# Substitution energy, density of states near the Fermi level and distance to the site's neighbours for a set of point defects in crystals that contain molybdenum

For 8 point defects in crystals that contain molybdenum, substitution energy, density of states near the Fermi level and distance to the site's neighbours were computed at the r2SCAN level using the unnamed plane-wave code and are summarized in the table.

| crystal | crystal structure | defect | substitution energy (eV) | DOS within 0.4 eV of the Fermi level (states/eV per atom) | mean distance to neighbours (Å) |
|---|---|---|---|---|---|
| Ir3Mo | P6_3/mmc | Ag-doped, cell of 24 atoms | 2.2 | 0.639 | 2.7674 |
| MoSi2 | I4/mmm | Cr-doped, cell of 27 atoms | 0.9 | 0.097 | 2.5637 |
| ReMoTe2S2 | Imm2 | W-doped, cell of 24 atoms | 0.5 | 0.387 | 2.3412 |
| WMo | C2/m | Mn-doped, cell of 24 atoms | 0.5 | 0.529 | 2.7393 |
| MoN | P6_3mc | W-doped, cell of 32 atoms | 0.4 | 0.364 | 2.1576 |
| Ti3Al2Mo3C4 | P3m1 | W-doped, cell of 48 atoms | 0.2 | 0.395 | 2.1031 |
| PtMo3 | Pm-3n | W-doped, cell of 32 atoms | 0.2 | 0.975 | 2.8989 |
| Mo3Ge | Pm-3n | V-doped, cell of 32 atoms | -0.6 | 0.485 | 2.8459 |

- The data show a general trend of density of states near the Fermi level rising with distance to the site's neighbours.
- Compared with W-doped Ti3Al2Mo3C4, Cr-doped MoSi2 has a larger distance to the site's neighbours (2.5637 Å against 2.1031 Å), while its density of states near the Fermi level is lower (0.097 states/eV per atom against 0.395 states/eV per atom).
- The density of states near the Fermi level of W-doped PtMo3, 0.975 states/eV per atom, is the maximum of the set. The minimum, 0.097 states/eV per atom, belongs to Cr-doped MoSi2.

Defect energies are computed for neutral defects, using the pure elements as the reference for exchanged atoms.